Calculated net spin moment per atom, volume per atom and band gap on the k-point mesh of crystals of space group C2 that contain oxygen

This table holds calculated net spin moment per atom, volume per atom and band gap on the k-point mesh for 6 crystals of space group C2 that contain oxygen. The method is PBE+U, and the program is VASP. Gaps under 0.1 eV are given as zero. Unlike the other columns, mean atomic mass is taken from the formula rather than calculated.

\begin{tabular}{lrrrr}
\hline
crystal & net moment per atom (μB) & volume per atom (Å³) & mean atomic mass (u) & gap on the k-point mesh (eV) \\
\hline
LiScV2O7 & 0.000 & 13.5 & 24.16 & 3.0 \\
MgV2C4O12 & 0.211 & 11.0 & 19.27 & 1.7 \\
Fe3NiBi8O16 & 0.071 & 16.6 & 76.93 & 1.6 \\
Mn9Zn3O16 & 0.179 & 11.4 & 33.81 & 1.3 \\
Li5Ni5Cu2O12 & 0.292 & 9.0 & 26.97 & 0.2 \\
Li5Cr2Ni5O12 & 0.542 & 8.9 & 26.01 & 0.0 \\
\hline
\end{tabular}

As volume per atom rises, net spin moment per atom mostly falls. Fe3NiBi8O16 and LiScV2O7 break the pattern. The volume per atom of Fe3NiBi8O16 is larger (16.6 Å³ against 13.5 Å³), but its net spin moment per atom is larger (0.071 μB against 0.000 μB). Li5Ni5Cu2O12 and Li5Cr2Ni5O12 have nearly the same volume per atom (9.0 Å³ and 8.9 Å³) but clearly different net spin moments per atom (0.292 μB and 0.542 μB).